**Table of Young's modulus, bulk modulus and mean nearest-neighbour distance for crystals that contain silver**

For 9 crystals that contain silver, the table shows the Young's modulus, bulk modulus and mean nearest-neighbour distance. These were obtained from EAM calculations in LAMMPS.

```
crystal             Young's modulus (GPa)  bulk modulus (GPa)  mean nearest-neighbour distance (Å)
Ag3Pb (Fm-3m)                       35.31               90.21                                 2.97
Ti3Ag (Cu3Au type)                  84.27              100.85                                 2.94
AgAu3Pt (P1)                        88.02              153.45                                 2.79
AgAu (P4/mmm)                       95.49              137.05                                 2.84
NiAg7 (Cmmm)                        96.38              112.88                                 2.82
NiAg2 (Immm)                       102.84              119.25                                 2.76
Ag4Pt (Immm)                       105.59              122.53                                 2.80
Co5Cu2Ag (Pm)                      128.38              141.52                                 2.54
Co10AgPd3 (Pm)                     155.90              172.70                                 2.53
```

The mean nearest-neighbour distance ranges from 2.53 Å for Co10AgPd3 to 2.97 Å for Ag3Pb. As a tendency, the Young's modulus is lower in crystals whose mean nearest-neighbour distance is larger. This does not hold for every pair. NiAg7 and AgAu3Pt go against this tendency. The mean nearest-neighbour distance of NiAg7 is larger, 2.82 Å against 2.79 Å. Yet its Young's modulus is higher, 96.38 GPa against 88.02 GPa.